# Calculated values of density of states near the Fermi level, shear modulus, elastic constant C33 and elastic constant C13 for crystals of space group P3m1

Using VASP 6.6.1 with r2SCAN, I obtained the density of states near the Fermi level, shear modulus, elastic constant C33 and elastic constant C13 of 6 crystals of space group P3m1, listed in the table below.

| crystal | DOS within 0.2 eV of the Fermi level (states/eV per atom) | shear modulus (GPa) | C33 (GPa) | C13 (GPa) |
|---|---|---|---|---|
| Al4Bi2SbP | 0.02 | 30 | 119 | 26 |
| Al2GaBiAs2 | 0.03 | 36 | 129 | 30 |
| In2BAsP2 | 0.05 | 20 | 187 | 46 |
| InBSbN | 0.12 | 50 | 236 | 36 |
| TiWSiC3 | 0.35 | 52 | 407 | 126 |
| SiC | 0.16 | 184 | 561 | 37 |

As a rule, though with some exceptions, I find a higher density of states near the Fermi level for crystals whose elastic constant C33 is higher. For SiC and TiWSiC3, the trend is reversed: SiC has the higher elastic constant C33 of the two (561 GPa and 407 GPa), but the density of states near the Fermi level of SiC (0.16 states/eV per atom) is lower than that of TiWSiC3 (0.35 states/eV per atom). In this set, the density of states near the Fermi level is highest for TiWSiC3 and lowest for Al4Bi2SbP.